PBE+D3(BJ) calculations in VASP supply the mean nearest-neighbour distance and formation energy for the 13 crystals of space group Cm that contain sulfur of this table.

```
crystal       mean nearest-neighbour distance (Å)  formation energy (eV/atom)
TaV2AsS6                                    2.266                       −0.80
V2SbAsS6                                    2.392                       −0.48
ReMo3Se2S6                                  2.413                       −0.78
ReMo3TeS7                                   2.420                       −0.78
Ga4In2Se3S3                                 2.423                       −0.58
Ta3MoS8                                     2.437                       −1.13
Ta2PdSe3S3                                  2.446                       −0.81
Mo3Se5S                                     2.470                       −0.73
Ta3MoSe3S5                                  2.475                       −0.97
HfPt2TeSe3S2                                2.495                       −0.64
Hf3TeS5                                     2.554                       −1.54
Sn3TeSe3S2                                  2.676                       −0.36
Sb4Te2Se3S                                  2.813                       −0.21
```

Of the crystals listed, Sb4Te2Se3S has the highest formation energy, at −0.21 eV/atom, and Hf3TeS5 the lowest, at −1.54 eV/atom. The formation energy does not follow the mean nearest-neighbour distance in any clear way here.